Crystals of space group Im-3m: calculated maximum zone-centre phonon frequency without LO shift, longitudinal speed of sound and bulk modulus

We calculated the maximum zone-centre phonon frequency without LO shift, longitudinal speed of sound and bulk modulus of 10 crystals of space group Im-3m at the PBEsol level with VASP 6.6.1. The values are listed in the table below. We note that the mean atomic mass follows from the composition and was not computed.

<table>
<tr><th>crystal</th><th>mean atomic mass (u)</th><th>max. phonon at Γ, no LO shift (cm⁻¹)</th><th>longitudinal speed of sound (km/s)</th><th>bulk modulus (GPa)</th></tr>
<tr><td>In4Pt</td><td>130.87</td><td>198.70</td><td>3.581</td><td>70</td></tr>
<tr><td>Rb4Br3Cl</td><td>77.13</td><td>99.42</td><td>2.838</td><td>18</td></tr>
<tr><td>Cs3RbCl4</td><td>78.25</td><td>125.12</td><td>2.918</td><td>19</td></tr>
<tr><td>Cs3RbI4</td><td>123.97</td><td>71.46</td><td>2.267</td><td>13</td></tr>
<tr><td>Cs4Br3Cl</td><td>100.85</td><td>87.37</td><td>2.558</td><td>16</td></tr>
<tr><td>Al3Ni4Sn</td><td>54.30</td><td>318.44</td><td>5.998</td><td>167</td></tr>
<tr><td>Al3InNi4</td><td>53.82</td><td>316.27</td><td>5.971</td><td>164</td></tr>
<tr><td>K4Br3Cl</td><td>53.94</td><td>125.77</td><td>3.282</td><td>19</td></tr>
<tr><td>Cs3RbBr4</td><td>100.48</td><td>86.89</td><td>2.540</td><td>16</td></tr>
<tr><td>TiAl3Ni4</td><td>45.45</td><td>352.98</td><td>6.692</td><td>175</td></tr>
</table>

TiAl3Ni4 shows the highest maximum zone-centre phonon frequency without LO shift of all entries, 352.98 cm⁻¹. At the other end of the range lies Cs3RbI4, with 71.46 cm⁻¹. Sorting by maximum zone-centre phonon frequency without LO shift and sorting by longitudinal speed of sound lead to identical orders for all crystals listed. Of the crystals listed, 3 contain nickel. Their maximum zone-centre phonon frequency without LO shift averages 329.23 cm⁻¹, whereas the remaining crystals average 113.53 cm⁻¹. In the series Cs3RbCl4 125.12 cm⁻¹, Cs3RbBr4 86.89 cm⁻¹, Cs3RbI4 71.46 cm⁻¹, only one element is replaced by the next heavier member of its group, and the maximum zone-centre phonon frequency without LO shift diminishes with every substitution.